### The formation energies of crystals that contain gallium compared

Here we look at 14 crystals that contain gallium. Their formation energies, given in the table, come from calculations with PBEsol carried out in Quantum ESPRESSO 7.5. Note that the column for the mean atomic mass comes from the formula alone and not from the calculations. Whether every crystal in the list can be made is not something these calculations reveal, and some of them exist only on paper.

```
crystal         structure  mean atomic mass (u)  formation energy (eV/atom)
GaInAgPt            F-43m                   122                     −0.0659
GaInS3                R3c                    56                     −0.5701
Ga4InBi3P2            R3m                   108                     −0.0182
Al4Ga3As2N5           R3m                    38                     −0.8116
Mn3Ga2Co3N2          Pmmm                    51                     −0.3297
AlGa3As2N2          P-4m2                    52                     −0.3994
Ga6In6Sb2AsP9          Pm                    71                     −0.2209
GaO                I4/mmm                    43                     −1.5779
Ga3InAsP3            P3m1                    61                     −0.3002
GaInAsN        I2_12_12_1                    68                     −0.1398
Al4Ga3Sb5As2          R3m                    77                     −0.1481
GaSbAs2                Cm                    85                     −0.0479
GaIn3O6               R-3                    51                     −1.7053
GaIn5Sb3As3            Pm                   103                     −0.1162
```

The formation energy ranges from −1.7053 eV/atom for GaIn3O6 up to −0.0182 eV/atom for Ga4InBi3P2. As a rule, though not without exceptions, a higher mean atomic mass goes together with a higher formation energy in this table. GaInS3 and Mn3Ga2Co3N2 go against this tendency. GaInS3 has the higher mean atomic mass (56 u against 51 u), yet its formation energy is lower: −0.5701 eV/atom against −0.3297 eV/atom. Although the mean atomic mass of AlGa3As2N2 (52 u) is close to that of GaIn3O6 (51 u), the two crystals differ clearly in formation energy, with −0.3994 eV/atom and −1.7053 eV/atom.